Calculations with r2SCAN+D3(BJ) in the unnamed code supplied the band gap and density shown for the 9 crystals of space group R-3m in this table.

| crystal | band gap (eV) | density (g/cm³) |
|---|---|---|
| ZrO2 | 4.51 | 5.038 |
| CuScO2 | 2.46 | 4.640 |
| AlAgO2 | 1.89 | 6.366 |
| ZrS2 | 1.25 | 3.751 |
| ZrSe2 | 0.69 | 5.350 |
| Sb2Te3 | 0.31 | 6.355 |
| Nb5CN4 | 0.00 | 8.229 |
| Bi8Te9 | 0.00 | 7.880 |
| ZrTe2 | 0.00 | 6.141 |

At 8.229 g/cm³, the density of Nb5CN4 is the highest listed, whereas that of ZrS2, at 3.751 g/cm³, is the lowest. There is a broad tendency for the density to move opposite to the band gap, so that a larger band gap mostly comes with a lower density.

Compare ZrO2 with ZrS2. The former has the larger band gap, 4.51 eV against 1.25 eV, but its density is higher, 5.038 g/cm³ against 3.751 g/cm³. Averaged over the 4 crystals that contain zirconium, the density is 5.070 g/cm³, against 6.694 g/cm³ for the rest.